**Maximum zone-centre phonon frequency without LO shift, mean nearest-neighbour distance and formation energy of crystals of three elements**

The following table gives maximum zone-centre phonon frequency without LO shift, mean nearest-neighbour distance and formation energy for 13 crystals of three elements, as calculated by SevenNet at the SevenNet-l3i5+D3(BJ) level.

```json
[
  {"crystal": "LuScO3", "structure": "R-3c", "max. phonon at Γ, no LO shift (cm⁻¹)": 631.5, "mean nearest-neighbour distance (Å)": 2.016, "formation energy (eV/atom)": -3.4671},
  {"crystal": "TiSiO4", "structure": "Cmmm", "max. phonon at Γ, no LO shift (cm⁻¹)": 816.1, "mean nearest-neighbour distance (Å)": 1.826, "formation energy (eV/atom)": -2.8479},
  {"crystal": "TiSiO4", "structure": "P-6m2", "max. phonon at Γ, no LO shift (cm⁻¹)": 1143.3, "mean nearest-neighbour distance (Å)": 1.671, "formation energy (eV/atom)": -2.8466},
  {"crystal": "GdY2N3", "structure": "P-3m1", "max. phonon at Γ, no LO shift (cm⁻¹)": 544.2, "mean nearest-neighbour distance (Å)": 2.449, "formation energy (eV/atom)": -1.8296},
  {"crystal": "GaInO3", "structure": "R-3", "max. phonon at Γ, no LO shift (cm⁻¹)": 630.3, "mean nearest-neighbour distance (Å)": 1.998, "formation energy (eV/atom)": -1.7575},
  {"crystal": "Al5GaN6", "structure": "P31m", "max. phonon at Γ, no LO shift (cm⁻¹)": 734.5, "mean nearest-neighbour distance (Å)": 1.893, "formation energy (eV/atom)": -1.3892},
  {"crystal": "HfPtS4", "structure": "P2/m", "max. phonon at Γ, no LO shift (cm⁻¹)": 334.4, "mean nearest-neighbour distance (Å)": 2.440, "formation energy (eV/atom)": -1.0315},
  {"crystal": "Zn4CdS5", "structure": "R3m", "max. phonon at Γ, no LO shift (cm⁻¹)": 338.3, "mean nearest-neighbour distance (Å)": 2.346, "formation energy (eV/atom)": -0.8234},
  {"crystal": "MgZn3Se4", "structure": "Cm", "max. phonon at Γ, no LO shift (cm⁻¹)": 304.3, "mean nearest-neighbour distance (Å)": 2.467, "formation energy (eV/atom)": -0.7897},
  {"crystal": "Ga6SeS5", "structure": "Cm", "max. phonon at Γ, no LO shift (cm⁻¹)": 325.4, "mean nearest-neighbour distance (Å)": 2.352, "formation energy (eV/atom)": -0.6998},
  {"crystal": "GaNO4", "structure": "I-4", "max. phonon at Γ, no LO shift (cm⁻¹)": 875.5, "mean nearest-neighbour distance (Å)": 1.468, "formation energy (eV/atom)": -0.6209},
  {"crystal": "As2Te2S", "structure": "R3m", "max. phonon at Γ, no LO shift (cm⁻¹)": 236.2, "mean nearest-neighbour distance (Å)": 2.719, "formation energy (eV/atom)": -0.0524},
  {"crystal": "Ga2InSb3", "structure": "P6_3mc", "max. phonon at Γ, no LO shift (cm⁻¹)": 192.9, "mean nearest-neighbour distance (Å)": 2.679, "formation energy (eV/atom)": -0.0518}
]
```

Of all entries, TiSiO4 (P-6m2) has the highest maximum zone-centre phonon frequency without LO shift, at 1143.3 cm⁻¹, and Ga2InSb3 the lowest, at 192.9 cm⁻¹. Crystals with a higher maximum zone-centre phonon frequency without LO shift tend to have a smaller mean nearest-neighbour distance. One exception: maximum zone-centre phonon frequency without LO shift is 544.2 cm⁻¹ for GdY2N3 and 325.4 cm⁻¹ for Ga6SeS5, while mean nearest-neighbour distance is 2.449 Å for GdY2N3 and 2.352 Å for Ga6SeS5, so the mean nearest-neighbour distance of GdY2N3 is larger despite its higher maximum zone-centre phonon frequency without LO shift. Mean maximum zone-centre phonon frequency without LO shift: 819.3 cm⁻¹ for the 5 crystals that contain oxygen, 376.3 cm⁻¹ for the rest.